Crystals of three elements: minimum direct gaps

The table below lists minimum direct gaps for 12 crystals of three elements, calculated with revTPSS in VASP. Structural relaxation was done separately, with PBEsol, before these runs. Unlike the other columns, mean atomic mass follows from the formula alone.

<table>
<tr><th>crystal</th><th>structure</th><th>mean atomic mass (u)</th><th>minimum direct gap (eV)</th></tr>
<tr><td>KPd2O3</td><td>R-3m</td><td>50</td><td>0.73</td></tr>
<tr><td>FeSbO3</td><td>R3c</td><td>45</td><td>1.20</td></tr>
<tr><td>MgAg6Cl8</td><td>Fm-3m</td><td>64</td><td>1.21</td></tr>
<tr><td>AlIn2P3</td><td>Cc</td><td>58</td><td>1.58</td></tr>
<tr><td>AgNO3</td><td>R3c</td><td>34</td><td>1.74</td></tr>
<tr><td>HgSe2C2</td><td>Pc</td><td>77</td><td>2.25</td></tr>
<tr><td>MgTa2O6</td><td>P4_2/mnm</td><td>54</td><td>3.08</td></tr>
<tr><td>TaAlO4</td><td>C2/c</td><td>45</td><td>3.39</td></tr>
<tr><td>BaHCl</td><td>P4/nmm</td><td>58</td><td>3.48</td></tr>
<tr><td>Ba2HfO4</td><td>I4/mmm</td><td>74</td><td>3.69</td></tr>
<tr><td>ZrHfO4</td><td>I4_1/a</td><td>56</td><td>4.40</td></tr>
<tr><td>HfSiO4</td><td>P2</td><td>45</td><td>5.08</td></tr>
</table>

The largest minimum direct gap in the table belongs to HfSiO4 at 5.08 eV, the smallest to KPd2O3 at 0.73 eV. The data show no consistent pattern between minimum direct gap and mean atomic mass. With almost equal minimum direct gap (1.20 eV, 1.21 eV), FeSbO3 and MgAg6Cl8 still differ in mean atomic mass, at 45 u and 64 u. Of the crystals, 3 contain hafnium. Their minimum direct gap averages 4.39 eV, against 2.07 eV for the remainder.